This section reports calculated volume per atom and band gap for 11 crystals that contain oxygen. All values come from PBEsol calculations carried out in the unnamed code. The band gaps here, obtained with PBEsol, are likely to be smaller than measured values, as is usual for this method.

| crystal | structure | volume per atom (Å³) | band gap (eV) |
|---|---|---|---|
| Nd2PtO4 | Fmmm | 14.186 | 0.0 |
| LiTiO2 | P-3m1 | 9.040 | 0.0 |
| Mg2ZnCuO4 | Pmmm | 9.390 | 0.0 |
| V5O9 | P-1 | 9.801 | 0.0 |
| Mn2ZnO4 | I4_1/a | 10.577 | 0.0 |
| Mn2FeAgO6 | R3 | 10.147 | 0.3 |
| NaRhO2 | R-3m | 10.699 | 1.2 |
| SnSiO4 | I4_1/amd | 10.672 | 2.3 |
| K2Ge2Pb2O7 | P-3 | 17.639 | 3.0 |
| ZrSnO4 | C2/m | 14.473 | 3.3 |
| SiO2 | Ima2 | 18.072 | 5.7 |

The largest volume per atom in the table belongs to SiO2 (18.072 Å³). The smallest volume per atom belongs to LiTiO2 (9.040 Å³). Crystals with a larger volume per atom tend, on the whole, to have a larger band gap as well.

Nd2PtO4 and Mn2FeAgO6 illustrate an exception: the volume per atom of Nd2PtO4 (14.186 Å³) is larger than that of Mn2FeAgO6 (10.147 Å³), but the band gap of Nd2PtO4 (0.0 eV) is smaller than that of Mn2FeAgO6 (0.3 eV). The band gaps of Mn2ZnO4 and SnSiO4, at 0.0 eV and 2.3 eV, are well apart, even though their volumes per atom are nearly equal at 10.577 Å³ and 10.672 Å³.